## Calculated formation energy and maximum atomic spin moment of crystals that contain phosphorus

CP2K calculations with PBE provided the formation energy and maximum atomic spin moment of the 6 crystals that contain phosphorus in the table. The mean atomic mass given in the table derives from the formula alone.

```
crystal         formation energy (eV/atom)  mean atomic mass (u)  max. spin moment of an atom (μB)
CrP2O6 (P-31m)                      -1.724                  23.3                               4.0
VPO4 (Cmcm)                         -2.201                  24.3                               2.1
Cr2BiPO6 (R3)                       -1.563                  44.0                               3.0
MnCoP (P-62m)                       -0.612                  48.3                               3.0
NbMnP (Pnma)                        -0.825                  59.6                               1.4
MnCdPI (P3m1)                       -0.167                  81.3                               4.3
```

The table shows a tendency for the formation energy to rise with the mean atomic mass. VPO4 and CrP2O6 are one exception. VPO4 has the higher mean atomic mass of the two, 24.3 u compared with 23.3 u, while its formation energy, -2.201 eV/atom, is lower than that of CrP2O6, -1.724 eV/atom. The formation energy is highest for MnCdPI, at -0.167 eV/atom, and lowest for VPO4, at -2.201 eV/atom.